This memo reports refractive index, mean nearest-neighbour distance and bulk modulus for 18 crystals of three elements. All values come from PBEsol calculations in VASP.

| crystal | structure | long-wavelength refractive index | mean nearest-neighbour distance (Å) | bulk modulus (GPa) |
|---|---|---|---|---|
| LiBrF6 | R-3 | 1.50 | 1.919 | 8 |
| Cs3P2Cl9 | P-3m1 | 2.01 | 2.593 | 13 |
| Rb4HCl3 | P4/mmm | 1.58 | 3.159 | 16 |
| CsKS | P4/nmm | 1.94 | 3.204 | 18 |
| K2MgH4 | I4/mmm | 1.81 | 2.219 | 25 |
| Mg5Te4Se | I-4 | 2.34 | 2.685 | 38 |
| SrMg2Sb2 | P-3m1 | 3.20 | 2.961 | 41 |
| ZnBeTe2 | P3m1 | 2.84 | 2.487 | 54 |
| Ca2MgS3 | P-3m1 | 2.32 | 2.720 | 67 |
| MgZn4S5 | I-4 | 2.37 | 2.335 | 74 |
| YAgS2 | R-3m | 2.89 | 2.729 | 78 |
| KZnF3 | cubic perovskite | 1.55 | 2.197 | 80 |
| RbAlO2 | Fd-3m | 1.69 | 2.140 | 96 |
| KNbO3 | R3m | 2.36 | 2.072 | 133 |
| BiVO4 | P4/nbm | 2.83 | 1.854 | 134 |
| Zr2CN4 | P-3m1 | 2.66 | 1.726 | 170 |
| Al3BN4 | P-43m | 2.21 | 1.735 | 232 |
| Si5SnN8 | I-4 | 2.25 | 1.757 | 235 |

Si5SnN8 has the highest bulk modulus in the table, at 235 GPa, and LiBrF6 the lowest, at 8 GPa. A larger mean nearest-neighbour distance usually goes with a lower bulk modulus in this set. YAgS2 and LiBrF6 go the other way. YAgS2 has the larger mean nearest-neighbour distance, 2.729 Å against 1.919 Å, and still its bulk modulus is higher, 78 GPa against 8 GPa. The 3 crystals that contain nitrogen have a mean bulk modulus of 212 GPa, the others 58 GPa.